Here we report calculated lattice parameter a and formation energy for 14 crystals with the rock-salt structure. All values come from SevenNet-0 calculations run in SevenNet.

| crystal | a (Å) | formation energy (eV/atom) |
|---|---|---|
| BaO | 5.6067 | −2.56 |
| LiF | 4.0881 | −2.91 |
| GdN | 4.9982 | −1.61 |
| NiS | 4.7399 | −0.12 |
| CoSi | 4.5970 | −0.10 |
| TaC | 4.4846 | −0.64 |
| CoS | 4.6781 | −0.12 |
| ErBi | 6.2926 | −0.82 |
| SiC | 4.0526 | 0.46 |
| CaO | 4.8384 | −2.99 |
| MgO | 4.2547 | −2.73 |
| SrO | 5.2084 | −2.76 |
| YN | 4.9203 | −1.73 |
| TaN | 4.4219 | −0.90 |

ErBi has the largest lattice parameter a in the table, at 6.2926 Å, and SiC has the smallest lattice parameter a, at 4.0526 Å. We find no clear relation between the formation energy and the lattice parameter a in this table. Down the group, the lattice parameter a increases without interruption: MgO 4.2547 Å, CaO 4.8384 Å, SrO 5.2084 Å, BaO 5.6067 Å.